## Calculated defect formation energy and outward shift of the neighbours for point defects in crystals that contain carbon

The defect formation energy and outward shift of the neighbours shown here for 14 point defects in crystals that contain carbon were obtained by calculation, with PET-MAD-S 1.6 as the method and UPET 0.3.1 as the program.

```
crystal    crystal structure                                                                        defect  defect formation energy (eV)  mean outward shift of neighbours (Å)
TiNbAlC                P-6m2  Al-on-C antisite, +0.5% biaxial strain in the (0001) plane, cell of 32 atoms                         6.503                                  0.20
ZrNbCN                  P3m1                                                  Zr vacancy, cell of 35 atoms                         4.802                                  0.08
Hf2TiCN2                P3m1                                    N vacancy (next to 6 Hf), cell of 23 atoms                         3.803                                  0.00
Si4GeC3                 Amm2                                    Si vacancy (next to 4 C), cell of 47 atoms                         3.743                                  0.38
Ti2InC              P6_3/mmc                                                   C vacancy, cell of 31 atoms                         3.583                                  0.07
Zr2CN                   R-3m                                                   N vacancy, cell of 27 atoms                         3.455                                  0.07
Si15C                   Amm2                                   Si vacancy (site 5 of 11), cell of 31 atoms                         2.620                                  0.10
Hf8C3N5                 C2/m                               C-on-N antisite (site 3 of 3), cell of 32 atoms                         2.095                                 −0.01
LiB2C4                  Amm2                                            B-on-Li antisite, cell of 28 atoms                         1.998                                 −0.07
Si6SnC                   R3m                                                  Sn vacancy, cell of 31 atoms                         1.777                                 −0.29
Si2GeSnC2                 Cm                           C vacancy (next to 3 Si and 1 Sn), cell of 35 atoms                         1.761                                 −0.08
Nb4PC2S                P-6m2         C vacancy, +2.4% biaxial strain in the (0001) plane, cell of 31 atoms                         1.504                                  0.01
KAgMo2C2               P-6m2                                                   C vacancy, cell of 23 atoms                         1.117                                 −0.16
Ti5CN4                  R-3m                                             N-on-C antisite, cell of 40 atoms                        −1.780                                  0.01
```

On the whole, crystals with a higher defect formation energy also have a larger outward shift of the neighbours, though the pattern is not without exceptions. One exception is the N vacancy in Hf2TiCN2 compared with the Si vacancy in Si15C. Although the defect formation energy of the N vacancy in Hf2TiCN2 is higher, at 3.803 eV against 2.620 eV, its outward shift of the neighbours of 0.00 Å is smaller than the 0.10 Å of the Si vacancy in Si15C.

The Sn vacancy in Si6SnC and the N-on-C antisite in Ti5CN4 also fail to follow the pattern. The values 1.777 eV and −1.780 eV give the Sn vacancy in Si6SnC the higher defect formation energy, but the Sn vacancy in Si6SnC reaches an outward shift of the neighbours of −0.29 Å, which is smaller than the 0.01 Å of the N-on-C antisite in Ti5CN4. A close match in defect formation energy does not guarantee one in outward shift of the neighbours. The N vacancy in Hf2TiCN2 and the Si vacancy in Si4GeC3, at 3.803 eV and 3.743 eV, have outward shifts of the neighbours of 0.00 Å and 0.38 Å. We treat the defects as neutral, with energies for atoms exchanged with the pure elements.